Calculated refractive index and lattice parameter a of crystals of space group F-43m that contain oxygen

Listed are 9 crystals of space group F-43m that contain oxygen together with their refractive index and lattice parameter a. The values were calculated in the unnamed plane-wave code with PBEsol.

```
crystal     long-wavelength refractive index   a (Å)
HfSiO4                                  1.50  8.2062
TiGeO4                                  1.63  8.1585
HfTiO4                                  1.65  8.6420
Na4WMoO8                                1.70  9.0981
Mg4SiGeO8                               1.81  8.1758
Mg4HfSiO8                               1.84  8.3787
MgZnIn4O8                               2.11  8.9367
Zn4SiSnO8                               2.15  8.4108
BaCaScTaO6                              2.21  8.0932
```

Within this table, the refractive index and the lattice parameter a show no clear relation to each other. The largest lattice parameter a in the table belongs to Na4WMoO8 (9.0981 Å), the smallest to BaCaScTaO6 (8.0932 Å).